For 10 crystals of space group P6_3/mmc that contain carbon we calculated elastic constant C12, elastic constant C44, Debye temperature and lattice parameter a with SevenNet-0, using SevenNet, and collected the results in the table.

| crystal | C12 (GPa) | C44 (GPa) | elastic Debye temperature (K) | a (Å) |
|---|---|---|---|---|
| Ti2Mo2SiC3 | 193 | 81.1 | 436.3 | 3.116 |
| Ti3Al3C5 | 154 | 119.1 | 810.8 | 3.221 |
| Zr2CO | 126 | 47.8 | 471.0 | 3.246 |
| Ta3Al3C5 | 176 | 101.3 | 486.7 | 3.274 |
| Nb3Al3C5 | 175 | 101.4 | 626.8 | 3.287 |
| Hf2GaC | 78 | 48.4 | 280.5 | 3.288 |
| Zr2AlC | 81 | 48.6 | 378.7 | 3.326 |
| Zr2GaC | 81 | 44.5 | 333.4 | 3.345 |
| Zr2InC | 88 | 41.4 | 307.6 | 3.364 |
| Zr2TlC | 71 | 34.8 | 265.0 | 3.388 |

Crystals with a higher elastic constant C44 mostly have a higher Debye temperature as well. The tendency does not hold for Hf2GaC and Zr2GaC. The elastic constant C44 of Hf2GaC is higher, at 48.4 GPa against 44.5 GPa, but its Debye temperature is lower: 280.5 K against 333.4 K. For the 4 crystals that contain aluminium, the mean Debye temperature is 575.8 K. For all other crystals it is 349.0 K.